**Crystals of space group Imm2 and their band gaps**

Here we collect the band gaps of 9 crystals of space group Imm2. The values come from calculations with AM05, run in VASP. A separate relaxation with PBE gave the crystal structures used here. The formula alone gives the mean atomic mass. No calculation is needed for it.

| crystal | band gap (eV) | mean atomic mass (u) |
|---|---|---|
| CsGaBrF2 | 3.154 | 64 |
| CsInBrF2 | 2.921 | 73 |
| CsAlBrF2 | 2.885 | 56 |
| CsTlBrF2 | 2.314 | 91 |
| Sc2GeTe3Se | 0.280 | 89 |
| InAu2Sb3 | 0.000 | 146 |
| GeBi2Te3Se | 0.000 | 136 |
| TiVO4 | 0.000 | 27 |
| TaSi4C5 | 0.000 | 35 |

- Along CsAlBrF2 2.885 eV, CsGaBrF2 3.154 eV, CsInBrF2 2.921 eV, CsTlBrF2 2.314 eV, only one element is replaced, each time by the next one down its group. The band gap changes direction along the way.
- Knowing the band gap of a crystal here says little about its mean atomic mass.
- Among these crystals, 4 contain fluorine. Their mean band gap is 2.818 eV. For the rest it is 0.056 eV.